# Volume per atom and formation energy for a set of crystals of space group P4/mmm

Consider 7 crystals of space group P4/mmm. For each of them, volume per atom and formation energy were calculated with PBEsol, using GPAW, and the results are collected in the table.

```
crystal     volume per atom (Å³)  formation energy (eV/atom)
LaSnB12                   10.239                     -0.1686
Sr2TiSnO6                 12.608                     -2.7545
WMo3                      15.407                     -0.0052
TiPbTeO2                  18.088                     -1.2942
Na4In2SbAs                24.070                     -0.1784
Ge3PbTeSe3                24.649                     -0.1813
Li3TlTe2Se                27.806                     -0.5395
```

Plotted against each other, formation energy and volume per atom would show no clear trend in this table.